**Calculation results for crystals of the WC type, mean nearest-neighbour distance and lattice parameter c**

ABINIT 10.8.3 was used with revPBE to calculate the mean nearest-neighbour distance and lattice parameter c of 6 crystals of the WC type. The table gives the results.

| crystal | mean nearest-neighbour distance (Å) | c (Å) |
|---|---|---|
| BeAl | 2.570 | 4.0771 |
| NbP | 2.555 | 3.3450 |
| NbN | 2.243 | 2.8919 |
| TaN | 2.242 | 2.9066 |
| WN | 2.208 | 2.9135 |
| VN | 2.071 | 2.6562 |

The lattice parameter c tends to follow the mean nearest-neighbour distance. It is mostly larger where the mean nearest-neighbour distance is larger. Check NbN and WN for yourself. NbN has the larger mean nearest-neighbour distance (2.243 Å, against 2.208 Å for WN), yet its lattice parameter c (2.8919 Å) is smaller than that of WN (2.9135 Å). For BeAl, the mean nearest-neighbour distance is 2.570 Å. No other crystal here reaches that. At the other end stands VN, with 2.071 Å. In the series VN 2.071 Å, NbN 2.243 Å, TaN 2.242 Å, one element changes, going down a group. The mean nearest-neighbour distance does not move in one direction throughout.